This entry records the net spin moment per atom and density of 6 crystals that contain lead. The values came from HSE06 calculations run in the unnamed plane-wave code.

| crystal | structure | net moment per atom (μB) | density (g/cm³) |
|---|---|---|---|
| Fe2PtPb | F-43m | 1.5 | 13.207 |
| FeCo2Pb | Heusler | 1.6 | 10.971 |
| FePb | P6/mmm | 1.5 | 10.125 |
| InFe2Pb | Imm2 | 1.4 | 8.893 |
| VPbO2 | R-3m | 0.5 | 8.357 |
| RePbF6 | R-3m | 0.4 | 7.401 |

At the top of the range for net spin moment per atom stood FeCo2Pb with 1.6 μB, and at the bottom stood RePbF6 with 0.4 μB. In most cases, a crystal with a larger net spin moment per atom also showed a higher density. Against this tendency, the density of FeCo2Pb (10.971 g/cm³) was lower than that of Fe2PtPb (13.207 g/cm³), even though FeCo2Pb had the larger net spin moment per atom (1.6 μB against 1.5 μB).